For 10 crystals of four elements, we calculated the density and formation energy with PBE, using CP2K. The results are collected in the following table.

| crystal | structure | density (g/cm³) | formation energy (eV/atom) |
|---|---|---|---|
| Y4GaPd4Bi | P4/m | 7.8 | -0.86 |
| Cs2Pb2I3Br3 | Pmmm | 4.4 | -1.29 |
| AlB5Sb3N3 | Pm | 4.4 | 0.29 |
| HfTi2Pb3O9 | Cmmm | 8.8 | -2.35 |
| HfTi2Pb3O9 | P4/mmm | 8.8 | -2.38 |
| SiGeS2O2 | C2 | 2.7 | -1.22 |
| LaYPt4Si4 | P4mm | 10.3 | -1.08 |
| GeSnSb4Se8 | P1 | 5.1 | -0.20 |
| ScGa2InN4 | Pmmm | 6.5 | -0.33 |
| NaY2ScS4 | C2/m | 3.8 | -1.93 |

Looking at the formation energy column, the values range from -2.38 eV/atom for HfTi2Pb3O9 (P4/mmm) up to 0.29 eV/atom for AlB5Sb3N3. There is no clear connection between the density and the formation energy of these crystals. The mean formation energy is -2.01 eV/atom for the 3 crystals that contain lead and -0.76 eV/atom for all others.